Calculated electron affinity, band gap and ionisation energy for films with (11-20) faces

The table lists electron affinity, band gap and ionisation energy for 11 films with (11-20) faces. All values were calculated with HSE06 in VASP. The calculations start from structures that had already been relaxed with r2SCAN.

| crystal | crystal structure | film | electron affinity (eV) | band gap (eV) | ionisation energy (eV) |
|---|---|---|---|---|---|
| Ga2BAs3(11-20) | P3m1 | 5.8 Å | 4.77 | 0.70 | 5.5 |
| Al4Sb3As(11-20) | R3m | 6.4 Å | 4.74 | 0.73 | 5.5 |
| ZnGeN2(11-20) | R3m | 4.8 Å | 4.73 | 1.60 | 6.3 |
| Al2PN(11-20) | P3m1 | 10.5 Å | 3.62 | 1.82 | 5.4 |
| SrBi2O6(11-20) | P-31m | 11.1 Å | 5.78 | 2.39 | 8.2 |
| ScGaN2(11-20) | P3m1 | 8.4 Å | 2.11 | 2.84 | 5.0 |
| ScAl3N4(11-20) | P3m1 | 4.8 Å | 2.41 | 2.96 | 5.4 |
| Zn2BeSe2S(11-20) | P3m1 | 9.5 Å | 3.07 | 3.32 | 6.4 |
| ScInO3(11-20) | P3m1 | 8.4 Å | 3.29 | 3.51 | 6.8 |
| MgZnO2(11-20) | P3m1 | 9.8 Å | 3.05 | 3.75 | 6.8 |
| RbSrCO3F(11-20) | P-6m2 | 10.5 Å | 1.41 | 5.12 | 6.5 |

The data show an inverse tendency. A larger electron affinity generally comes with a smaller band gap. The tendency does not hold for every pair. For ScInO3(11-20), the electron affinity is larger than for ScGaN2(11-20) (3.29 eV and 2.11 eV), but the band gap is larger (3.51 eV and 2.84 eV).